Below are 11 oxygen interstitials. For each, defect formation energy and gap between filled and empty levels were calculated with PBE, using Quantum ESPRESSO.

```
crystal    crystal structure                            defect  defect formation energy (eV)  gap between filled and empty levels (eV)
ZrO2                  rutile  O interstitial, cell of 25 atoms                          6.47                                     3.670
Si3GeO8                 P2/m  O interstitial, cell of 49 atoms                          4.77                                     3.333
HfGeO4                I4_1/a  O interstitial, cell of 25 atoms                          2.50                                     4.018
Li2TaNbO6                 R3  O interstitial, cell of 41 atoms                          1.84                                     2.931
Lu2Si2O7                C2/m  O interstitial, cell of 34 atoms                          1.74                                     4.059
MgZnO2                   R3m  O interstitial, cell of 29 atoms                          1.52                                     1.822
HfTiO4               P-42_1m  O interstitial, cell of 25 atoms                          1.52                                     2.612
CrAuS2                  R-3m  O interstitial, cell of 29 atoms                          1.09                                     0.653
InN                 wurtzite  O interstitial, cell of 37 atoms                          0.82                                     0.000
Si3SnC4                  R3m  O interstitial, cell of 33 atoms                          0.34                                     0.315
V2Cr2O7                 C2/m  O interstitial, cell of 34 atoms                         −0.44                                     0.000
```

Crystals with a larger gap between filled and empty levels mostly have a higher defect formation energy as well. Compare the O interstitial in Lu2Si2O7 and the O interstitial in Si3GeO8. For the O interstitial in Lu2Si2O7, the gap between filled and empty levels is 4.059 eV, for the O interstitial in Si3GeO8 it is 3.333 eV. So the gap between filled and empty levels of the O interstitial in Lu2Si2O7 is larger. But the defect formation energy of the O interstitial in Lu2Si2O7, 1.74 eV, is lower than that of the O interstitial in Si3GeO8, 4.77 eV. The mean gap between filled and empty levels is 2.806 eV for the 8 crystals that contain oxygen. It is 0.323 eV for the rest.